## Change in volume per atom and maximum atomic spin moment of point defects in crystals that contain oxygen: calculated values

Using SIESTA with PBE, I calculated the change in volume per atom and maximum atomic spin moment of 8 point defects in crystals that contain oxygen, and these are the values.

```json
[
  {"crystal": "ZrO2", "crystal structure": "Ccce", "defect": "12.5% F, +1.5% biaxial strain in the (110) plane", "change in volume (%)": 0.8, "max. spin moment of an atom (μB)": 0.308},
  {"crystal": "ZnCdW2O8", "crystal structure": "P2", "defect": "12.5% F", "change in volume (%)": 2.4, "max. spin moment of an atom (μB)": 0.607},
  {"crystal": "La3YO6", "crystal structure": "Cm", "defect": "8.33% N", "change in volume (%)": 0.8, "max. spin moment of an atom (μB)": 0.697},
  {"crystal": "HfO2", "crystal structure": "P2_1/c", "defect": "12.5% Nb", "change in volume (%)": -0.5, "max. spin moment of an atom (μB)": 0.736},
  {"crystal": "HfSnPb2O6", "crystal structure": "Amm2", "defect": "8.33% N", "change in volume (%)": 1.1, "max. spin moment of an atom (μB)": 0.766},
  {"crystal": "ScInSi2O7", "crystal structure": "C2", "defect": "N-doped, cell of 33 atoms", "change in volume (%)": 0.7, "max. spin moment of an atom (μB)": 0.768},
  {"crystal": "SiO2", "crystal structure": "P1", "defect": "6.25% N", "change in volume (%)": -1.8, "max. spin moment of an atom (μB)": 0.805},
  {"crystal": "Ba2NbFeO6", "crystal structure": "P4/mmm", "defect": "16.7% N", "change in volume (%)": -2.4, "max. spin moment of an atom (μB)": 3.257}
]
```

As a tendency, the crystals whose change in volume per atom is larger have a smaller maximum atomic spin moment. One exception is HfSnPb2O6 with 8.33% N: its change in volume per atom is larger than that of ZrO2 with 12.5% F (1.1 % against 0.8 %), yet its maximum atomic spin moment is larger (0.766 μB against 0.308 μB). Ba2NbFeO6 with 16.7% N has the largest maximum atomic spin moment in the table (3.257 μB), and ZrO2 with 12.5% F has the smallest maximum atomic spin moment (0.308 μB).